The work function and surface energy of films with (101) faces that contain boron

For 6 films with (101) faces that contain boron, the work function and surface energy were calculated with PBEsol, using GPAW. The results are collected in the table that follows.

| crystal | crystal structure | film | work function (eV) | surface energy (J/m²) |
|---|---|---|---|---|
| W2B(101) | I4/mcm | 7.2 Å | 4.4 | 3.7 |
| Co2B(101) | I4/mcm | 6.4 Å | 4.8 | 3.1 |
| Fe2B(101) | I4/mcm | 8.0 Å | 4.4 | 3.1 |
| Ni2B(101) | I4/mcm | 4.8 Å | 5.1 | 2.6 |
| ZnIr2B2(101) | I4/mmm | 5.8 Å | 4.7 | 2.5 |
| YB2C2(101) | P4/mbm | 8.8 Å | 3.5 | 2.1 |

Within this set, surface energy and work function vary without an evident link. The surface energy ranges from 2.1 J/m² for YB2C2(101) to 3.7 J/m² for W2B(101).